This table collects calculated elastic constant C13, electron mean free path at 300 K and transverse speed of sound for 14 crystals of space group P3m1, obtained with PBEsol as implemented in the unnamed plane-wave code.

```
crystal     C13 (GPa)  electron mean free path at 300 K (nm)  transverse speed of sound (km/s)
In3NiAg            50                                     16                             2.001
HfMoCO            143                                      5                             3.366
Ta3MoN2           242                                      3                             2.857
NbMoN             235                                      3                             3.325
Hf2TaC2N          172                                      4                             3.742
TaV2CN2           137                                      6                             4.774
Zr3HfAl2C2         68                                     11                             3.914
TaNbMoP3          169                                      9                             3.967
Ta2NbVC2          137                                     13                             3.293
TiNb4CN4          126                                      5                             4.938
Al3NiAg            68                                     26                             3.619
InAgAu2           108                                     15                             1.180
Ta2VMoC2          147                                      8                             3.371
VMoC              150                                      9                             4.480
```

Crystals with a longer electron mean free path at 300 K mostly have a lower elastic constant C13. One case against the tendency: TaNbMoP3, with a longer electron mean free path at 300 K than TiNb4CN4 (9 nm against 5 nm), has an elastic constant C13 of 169 GPa, which is higher than the 126 GPa of TiNb4CN4. A mean electron mean free path at 300 K of 19 nm holds for the 3 crystals that contain silver, against 7 nm for all others.